The table below gives the net spin moment per atom, density of states near the Fermi level and Fermi velocity of 11 crystals of space group P4/mmm that contain cobalt. I calculated all values with PBEsol in FLEUR. The structures used here had previously been relaxed with PBE.

| crystal | net moment per atom (μB) | DOS within 0.2 eV of the Fermi level (states/eV per atom) | mean Fermi velocity (×10⁵ m/s) |
|---|---|---|---|
| CdCoO2 | 0.75 | 1.10 | 1.02 |
| Ti2CoCu | 0.10 | 1.27 | 2.28 |
| MgFeCo2 | 1.23 | 0.87 | 2.32 |
| Fe2CoRu | 1.98 | 1.24 | 2.35 |
| CdFeCo2 | 1.35 | 0.93 | 2.53 |
| ZnFeCo2 | 1.26 | 0.77 | 2.58 |
| MnFeCo2 | 2.23 | 0.59 | 2.83 |
| CoCu2Sn | 0.04 | 0.71 | 3.50 |
| CoPt | 1.14 | 1.17 | 3.74 |
| Al2CoNi | 0.13 | 0.50 | 4.55 |
| Al2CoPt | 0.18 | 0.36 | 5.73 |

The Fermi velocity does not follow the net spin moment per atom in any evident way here. Among these crystals, the net spin moment per atom reaches its maximum of 2.23 μB for MnFeCo2 and its minimum of 0.04 μB for CoCu2Sn.